The table reports minimum direct gaps for 15 crystals of two elements. These values were not measured but calculated, with PBE+D3 in Quantum ESPRESSO 7.5. The calculations were carried out on structures that had already been relaxed with PBE+D3(BJ). No calculation is required for the mean atomic mass, which is determined by the formula.

```
crystal	minimum direct gap (eV)	mean atomic mass (u)
SO2 (Pmc2_1)	4.20	21.35
CdCl2 (CdI2 type)	3.65	61.10
CdCl2 (R-3m)	3.64	61.10
TeO2 (Pmc2_1)	3.14	53.20
SiS2 (I-42d)	2.98	30.74
CdCl2 (P-4m2)	2.97	61.10
SbBr3 (C2/m)	2.19	90.37
InSe (C2/m)	1.01	96.90
Sb2S3 (C2/m)	0.87	67.94
GaSe (P-6m2)	0.78	74.35
SrSe2 (I4/mmm)	0.70	81.85
CaSe2 (I4/mmm)	0.41	66.01
InSe (R3m)	0.28	96.90
Sb2S3 (R-3m)	0.21	67.94
Bi2Se3 (R-3m)	0.16	130.97
```

The largest minimum direct gap in the table is found for SO2 (4.20 eV), and the smallest minimum direct gap for Bi2Se3 (0.16 eV). In most cases, the minimum direct gap is smaller where the mean atomic mass is higher.

One deviation is seen for SbBr3 compared with CaSe2: the mean atomic mass is higher for SbBr3 (90.37 u) than for CaSe2 (66.01 u), whereas the minimum direct gap of SbBr3 (2.19 eV) is larger than that of CaSe2 (0.41 eV). InSe (C2/m) and Sb2S3 (R-3m) likewise run counter to the trend, since for InSe (C2/m) a higher mean atomic mass (96.90 u versus 67.94 u) is accompanied by a larger minimum direct gap (1.01 eV versus 0.21 eV). The 6 crystals that contain selenium have a mean minimum direct gap of 0.56 eV, compared with 2.65 eV for the remaining crystals.